The table below lists the effective electron mass and minimum direct gap of 9 crystals that contain cadmium, which we calculate with PBEsol+D3(BJ) in GPAW. The crystal structures used here are relaxed beforehand with PBE+D3(BJ). We take the mean atomic mass from the formula, not from the calculations.

| crystal | mean atomic mass (u) | electron mass (mₑ) | minimum direct gap (eV) |
|---|---|---|---|
| MgCdCl4 (C2/m) | 46.4 | 0.434 | 3.93 |
| CaCdCl4 (C2/m) | 49.0 | 0.468 | 3.66 |
| ZnCd2Cl6 (C2/m) | 55.9 | 0.361 | 3.62 |
| Cd2HgCl6 (C2/m) | 70.9 | 0.417 | 2.70 |
| Cd2I3Cl (R-3m) | 106.8 | 0.440 | 1.82 |
| CdHg3Cl8 (P-42m) | 83.1 | 0.326 | 1.70 |
| CdHg3Br8 (P-42m) | 112.8 | 0.287 | 1.41 |
| CdHg3I8 (P-42m) | 144.1 | 0.197 | 1.16 |
| CdB2I8 (P-3m1) | 104.5 | 0.288 | 0.72 |

As a rule, where the mean atomic mass is higher, the minimum direct gap is smaller. Compare CdHg3Br8 with CdB2I8: CdHg3Br8 has the higher mean atomic mass, 112.8 u against 104.5 u, while its minimum direct gap of 1.41 eV is larger than the 0.72 eV of CdB2I8. At the top of the range for minimum direct gap stands MgCdCl4 with 3.93 eV. At the bottom stands CdB2I8 with 0.72 eV. On average, the minimum direct gap comes to 2.91 eV for the 6 crystals that contain chlorine and to 1.10 eV for the rest.